Consider 15 crystals that contain aluminium. For each of them, bulk modulus, shear modulus and volume per atom were calculated with PET-OMat-S, using UPET 0.3.1, and the results are collected in the table.

```
crystal      structure  bulk modulus (GPa)  shear modulus (GPa)  volume per atom (Å³)
Sc2AlGaN4         C2/m              202.76               113.19                  10.3
AlGaRu4O8        F-43m              191.37                32.45                  11.0
Mn6AlGa           Cmmm              126.19                62.77                  12.4
Al2Ga6PN7           Cm              148.54                86.77                  12.4
Al2PtRh           C2/m              160.84                54.48                  14.7
TiTa4Al18W        Cmmm              128.77                86.14                  15.8
TiAl2Ag          I-4m2              100.61                37.67                  16.5
Al4PdIr         P4/mmm              119.60                56.43                  17.5
Al4As3P          Pm-3m               84.72                43.16                  18.0
Al5GaSb2As4         Cm               59.11                35.40                  25.6
Al3In3As5P        P3m1               57.96                31.66                  25.9
Al2SbAs         Pca2_1               57.25                32.42                  26.6
Al2SbAs           C222               57.41                33.76                  26.7
Al4Sb3As         P-43m               51.67                30.12                  28.5
Al3GaSb3As        Amm2               50.74                29.62                  28.6
```

Shear modulus and bulk modulus tend to move together here, a higher shear modulus mostly coming with a higher bulk modulus. Compare Al4PdIr with AlGaRu4O8. With 56.43 GPa against 32.45 GPa, Al4PdIr has the higher shear modulus, and still its bulk modulus is lower: 119.60 GPa against 191.37 GPa. Reading down the column, Sc2AlGaN4 has the highest shear modulus, 113.19 GPa, and Al3GaSb3As the lowest, 29.62 GPa.